### Band gap, density and volume per atom in crystals of space group R3

The table lists the band gap, density and volume per atom of 13 crystals of space group R3. All values were calculated with r2SCAN in VASP.

<table>
<tr><th>crystal</th><th>band gap (eV)</th><th>density (g/cm³)</th><th>volume per atom (Å³)</th></tr>
<tr><td>CsKGeH6O6</td><td>4.59</td><td>3.457</td><td>11.1</td></tr>
<tr><td>Na2TaNbS6</td><td>1.22</td><td>3.950</td><td>21.5</td></tr>
<tr><td>ZrSi5Ge2C4</td><td>0.77</td><td>4.188</td><td>14.0</td></tr>
<tr><td>Li2ZrSO6</td><td>3.43</td><td>4.221</td><td>9.2</td></tr>
<tr><td>SiGe</td><td>0.00</td><td>4.308</td><td>19.4</td></tr>
<tr><td>YAl3O6</td><td>5.89</td><td>4.606</td><td>9.6</td></tr>
<tr><td>Ni4P3S5</td><td>0.00</td><td>4.748</td><td>14.2</td></tr>
<tr><td>ScAl2InO6</td><td>4.13</td><td>5.152</td><td>10.0</td></tr>
<tr><td>Cr3MoSi4</td><td>0.00</td><td>6.033</td><td>12.5</td></tr>
<tr><td>Li2HfTeO6</td><td>3.97</td><td>6.573</td><td>10.5</td></tr>
<tr><td>LiSn2BiO6</td><td>2.58</td><td>7.239</td><td>12.6</td></tr>
<tr><td>Pd4Sb4Te3Se</td><td>0.00</td><td>8.084</td><td>23.5</td></tr>
<tr><td>RuMo3Ge4</td><td>0.00</td><td>9.341</td><td>15.1</td></tr>
</table>

In this table, the volume per atom of Pd4Sb4Te3Se is the largest, at 23.5 Å³. That of Li2ZrSO6 is the smallest, at 9.2 Å³. Crystals with a larger band gap mostly have a smaller volume per atom. Na2TaNbS6 and Cr3MoSi4 break the pattern. The band gap is 1.22 eV for Na2TaNbS6 and 0.00 eV for Cr3MoSi4. The volume per atom is 21.5 Å³ for Na2TaNbS6 and 12.5 Å³ for Cr3MoSi4, so that of Na2TaNbS6 is larger. CsKGeH6O6 and Li2ZrSO6 also break the trend. CsKGeH6O6 has the larger band gap, 4.59 eV compared with 3.43 eV. But its volume per atom, 11.1 Å³, is larger than the 9.2 Å³ of Li2ZrSO6. Among these crystals, 6 contain oxygen. Their mean volume per atom is 10.5 Å³. For the rest it is 17.2 Å³.